The values in this table are calculated minimum direct gap, effective hole mass and electronic permittivity for 7 crystals of space group C2/c, obtained with r2SCAN as implemented in the unnamed code.

```
crystal    minimum direct gap (eV)  hole mass (mₑ)  electronic relative permittivity
KSbS2                        1.901            0.89                               5.1
VAg3O4                       1.476            1.26                               5.7
YNbO4                        4.310            1.82                               4.5
YTaO4                        4.819            1.86                               4.3
CaCdSi2O6                    4.560            2.18                               3.0
ThTi2O6                      3.795            2.39                               5.2
CaZnSi2O6                    5.069            2.41                               3.1
```

A larger minimum direct gap is, as a rule, accompanied by a lower electronic permittivity. Compare YTaO4 and CaCdSi2O6: the minimum direct gap is 4.819 eV for YTaO4 and 4.560 eV for CaCdSi2O6, while the electronic permittivity is 4.3 and 3.0. So the crystal with the larger minimum direct gap here has the higher electronic permittivity. At 5.7, the electronic permittivity of VAg3O4 is the highest in the table. The lowest is that of CaCdSi2O6, at 3.0.